The table below collects the maximum shift of a host atom, density of states near the Fermi level and defect formation energy of 18 nitrogen interstitials, all of which were calculated with PBEsol in VASP 6.6.1.

| crystal | crystal structure | defect | max. shift of a host atom (Å) | DOS within 0.4 eV of the Fermi level (states/eV per atom) | defect formation energy (eV) |
|---|---|---|---|---|---|
| Ti3Ag | P6_3/mmc | N interstitial, cell of 25 atoms | 0.04 | 1.4 | -4.490 |
| VB2 | P6/mmm | N interstitial, cell of 25 atoms | 0.18 | 0.4 | 4.630 |
| ScTaC2 | R-3m | N interstitial, cell of 29 atoms | 0.18 | 0.2 | 2.848 |
| Ti5Te4 | I4/m | N interstitial, cell of 28 atoms | 0.21 | 0.7 | -3.485 |
| Zr6CN5 | Cmmm | N interstitial, cell of 25 atoms | 0.21 | 0.3 | 2.535 |
| TaNbC2 | R-3m | N interstitial, cell of 29 atoms | 0.21 | 0.3 | 3.583 |
| TiNbCN | R3m | N interstitial, cell of 29 atoms | 0.21 | 0.3 | 3.134 |
| CdSnB4 | Pmmm | N interstitial, cell of 25 atoms | 0.27 | 0.2 | 5.134 |
| VC | rock salt | N interstitial, cell of 33 atoms | 0.28 | 0.5 | 4.145 |
| Hf2Ti3CN4 | R3m | N interstitial, cell of 41 atoms | 0.47 | 0.3 | 3.304 |
| VMoN2 | P-6m2 | N interstitial, cell of 33 atoms | 0.60 | 0.5 | 3.038 |
| HfTiN2 | P-6m2 | N interstitial, cell of 37 atoms | 0.65 | 0.3 | 3.321 |
| TaNbCN | P3m1 | N interstitial, cell of 37 atoms | 0.69 | 0.4 | 1.420 |
| HfVO4 | Cmmm | N interstitial, cell of 25 atoms | 0.70 | 0.3 | 2.756 |
| Ga2PN | P3m1 | N interstitial, cell of 37 atoms | 0.71 | 0.2 | 1.881 |
| Li3Cu2O4 | C2/m | N interstitial, cell of 28 atoms | 0.78 | 0.2 | 2.473 |
| Sc2BC2 | I4/mmm | N interstitial, −0.75% biaxial strain in the (001) plane, cell of 26 atoms | 0.79 | 0.3 | 0.160 |
| TiIrO4 | Cmmm | N interstitial, cell of 25 atoms | 0.90 | 0.3 | 3.593 |

The highest defect formation energy in the table is found for the N interstitial in CdSnB4, namely 5.134 eV, and the lowest for the N interstitial in Ti3Ag, namely -4.490 eV. The density of states near the Fermi level offers little guidance as to the defect formation energy here, since the two show no clear connection across the table.